Table: lattice parameter a and density of states near the Fermi level of crystals of space group Imm2 that contain carbon

This table covers 9 crystals of space group Imm2 that contain carbon. It shows lattice parameter a and density of states near the Fermi level. These were computed with r2SCAN, using the unnamed plane-wave code. Calculations of this kind leave one question open: can all these crystals be made? Some exist only on paper.

| crystal | a (Å) | DOS within 0.2 eV of the Fermi level (states/eV per atom) |
|---|---|---|
| Si4Ge4SnC | 3.805 | 0.1 |
| NbWC2 | 2.967 | 0.5 |
| HfTaVC3 | 3.134 | 0.4 |
| ZrMo2CN2 | 3.113 | 0.4 |
| Si2GeSnC2 | 3.126 | 0.2 |
| ZrSi4Ge4C | 3.661 | 0.2 |
| TiTaWC3 | 3.096 | 0.3 |
| Si2Ge3C | 3.689 | 0.0 |
| TaWC2 | 2.964 | 0.6 |

The highest density of states near the Fermi level in the table belongs to TaWC2. The lowest belongs to Si2Ge3C. Lattice parameter a and density of states near the Fermi level tend to move in opposite directions. Where the lattice parameter a is larger, the density of states near the Fermi level is usually lower. Compare HfTaVC3 with TiTaWC3. HfTaVC3 has the larger lattice parameter a: 3.134 Å against 3.096 Å. Its density of states near the Fermi level is higher, though: 0.4 states/eV per atom against 0.3 states/eV per atom. Consider the 4 crystals that contain germanium. On average their density of states near the Fermi level is 0.1 states/eV per atom. The remaining crystals average 0.4 states/eV per atom.